Here are 11 tin-doped crystals, each with its substitution energy and maximum atomic spin moment as calculated with PBE in GPAW.

```
crystal   crystal structure                             defect  substitution energy (eV)  max. spin moment of an atom (μB)
CrH2               fluorite         Sn-doped, cell of 24 atoms                     2.712                             2.634
Ga2NiS4                   –  Sn-doped, sheet, cell of 28 atoms                     1.731                             1.276
AlFe              CsCl type         Sn-doped, cell of 32 atoms                     1.383                             0.875
YF3               ReO3 type         Sn-doped, cell of 32 atoms                     7.859                             0.325
GaRu3              P6_3/mmc         Sn-doped, cell of 24 atoms                     0.799                             0.303
Al3BiO6                  R3         Sn-doped, cell of 40 atoms                     0.038                             0.263
KNbF6              P4_2/mcm         Sn-doped, cell of 32 atoms                     7.789                             0.118
GaCuI4                  I-4         Sn-doped, cell of 30 atoms                     0.888                             0.103
LaNbO4               I4_1/a         Sn-doped, cell of 24 atoms                     6.651                             0.074
K2BiSbO6                 R3         Sn-doped, cell of 40 atoms                     1.728                             0.070
Al2TeSe                   –  Sn-doped, sheet, cell of 36 atoms                     1.442                             0.036
```

Knowing the maximum atomic spin moment of a crystal in this table says little about its substitution energy. The maximum atomic spin moment is largest for Sn-doped CrH2 (2.634 μB) and smallest for Sn-doped Al2TeSe (0.036 μB).